# Computed maximum atomic spin moment and maximum gap near the Fermi level in point defects in crystals that contain phosphorus

This table holds 10 point defects in crystals that contain phosphorus. The maximum atomic spin moment and maximum gap near the Fermi level shown for each were calculated with r2SCAN in VASP 6.6.1. Before these calculations, I relaxed the crystal structures with a different method, PBEsol.

```
crystal   crystal structure                                            defect  max. spin moment of an atom (μB)  max. gap near the Fermi level (eV)
GaPO4                   I-4                  P interstitial, cell of 31 atoms                              0.27                                 2.0
AlP                wurtzite                Al-on-P antisite, cell of 36 atoms                              0.18                                 0.5
Al2AsPO8                I-4                        Hg-doped, cell of 24 atoms                              0.21                                 3.2
Al5GaP6                P3m1        Al vacancy (site 3 of 5), cell of 35 atoms                              0.31                                 1.1
K3Li3AsP                R3m                        Sn-doped, cell of 32 atoms                              0.39                                 0.8
In2PO5                  P-1                         N-doped, cell of 32 atoms                              0.21                                 1.2
AlGaInP3               Imm2                      In vacancy, cell of 29 atoms                              0.16                                 1.3
InPS4                    C2  25% As, +0.75% biaxial strain in the (100) plane                              0.37                                 0.6
B2PN                     Cm         P vacancy (site 2 of 3), cell of 35 atoms                              0.33                                 0.6
AlInAsP                Pmm2                      As vacancy, cell of 31 atoms                              0.06                                 0.3
```

The largest maximum gap near the Fermi level in the table belongs to Hg-doped Al2AsPO8 (3.2 eV), the smallest to the As vacancy in AlInAsP (0.3 eV). Among these crystals, knowing the maximum gap near the Fermi level tells me little about the maximum atomic spin moment.